### Films that contain oxygen and their ionisation energy, electron affinity and minimum direct gap

Below are 9 films that contain oxygen. We calculated their ionisation energy, electron affinity and minimum direct gap with LAK, using VASP. The structures used here come from an earlier relaxation with r2SCAN, which is another method.

```
crystal       crystal structure    film  ionisation energy (eV)  electron affinity (eV)  minimum direct gap (eV)
CdSeO4(100)              Pmn2_1  13.1 Å                   8.302                     5.4                     3.10
TiO2(001)                  C2/m  12.5 Å                   7.284                     4.2                     3.40
LuOF(0001)                 R-3m   6.2 Å                   6.842                     2.1                     5.12
In2O3(0001)                R-3c   7.3 Å                   6.794                     4.6                     2.24
PbSO3(010)               P2_1/m   5.4 Å                   6.452                     2.7                     3.77
AlAgO2(010)              Pna2_1   6.9 Å                   6.083                     4.7                     1.59
BaGeO3(001)          P2_12_12_1  19.3 Å                   5.484                     1.4                     4.12
Mg5ZnO6(010)               Cmmm   6.3 Å                   4.640                     1.8                     3.91
Hf2N2O(001)                C2/c   4.8 Å                   2.777                     2.2                     0.96
```

As a rule, a larger minimum direct gap comes with a smaller electron affinity. There may be exceptions. Compare CdSeO4(100) (minimum direct gap 3.10 eV, electron affinity 5.4 eV) with Hf2N2O(001) (minimum direct gap 0.96 eV, electron affinity 2.2 eV). CdSeO4(100) has the larger minimum direct gap, yet the larger electron affinity. LuOF(0001) has the largest minimum direct gap in the table, with 5.12 eV. Hf2N2O(001) has the smallest minimum direct gap, with 0.96 eV.